The values in this table are calculated defect formation energy and outward shift of the neighbours for 9 point defects in crystals that contain magnesium, obtained with PBEsol as implemented in the unnamed code.

```
crystal      crystal structure                                                       defect  defect formation energy (eV)  mean outward shift of neighbours (Å)
Mg2Zn3S5                   R3m            Mg-on-Zn antisite (site 3 of 3), cell of 30 atoms                          -1.2                                  0.09
Mg2Cd2Te3Se               Pmmm  Se-on-Te antisite (next to 2 Cd and 4 Mg), cell of 32 atoms                          -0.4                                 -0.12
Mg3Ni20B6                Fm-3m            Mg-on-Ni antisite (3-fold site), cell of 29 atoms                           1.0                                  0.14
MgZn6Te7                   R3m                   Zn vacancy (site 6 of 6), cell of 41 atoms                           2.3                                 -0.19
Ba2MgP2                   Ibam                                 Mg vacancy, cell of 29 atoms                           2.7                                  0.16
Mg3BN3                  P4/mmm                   Mg vacancy (4-fold site), cell of 55 atoms                           4.6                                  0.09
MgZn7O8                   Amm2                   Zn vacancy (site 2 of 4), cell of 31 atoms                           5.5                                  0.17
Mg5ZnO6                   Amm2                   Mg vacancy (site 2 of 5), cell of 47 atoms                           8.1                                  0.16
MgZn2O3                 P6_3mc                                 Mg vacancy, cell of 47 atoms                           8.2                                  0.20
```

The defect formation energy is highest for the Mg vacancy in MgZn2O3 (8.2 eV) and lowest for the Mg-on-Zn antisite in Mg2Zn3S5 (-1.2 eV). Across the table, the defect formation energy tends to be higher in crystals whose outward shift of the neighbours is larger. Compare the Mg-on-Zn antisite in Mg2Zn3S5 and the Zn vacancy in MgZn6Te7: the outward shift of the neighbours is 0.09 Å for the Mg-on-Zn antisite in Mg2Zn3S5 and -0.19 Å for the Zn vacancy in MgZn6Te7, while the defect formation energy is -1.2 eV and 2.3 eV. So the crystal with the larger outward shift of the neighbours here has the lower defect formation energy. Defect energies are for neutral defects, with atoms exchanged with the pure elements.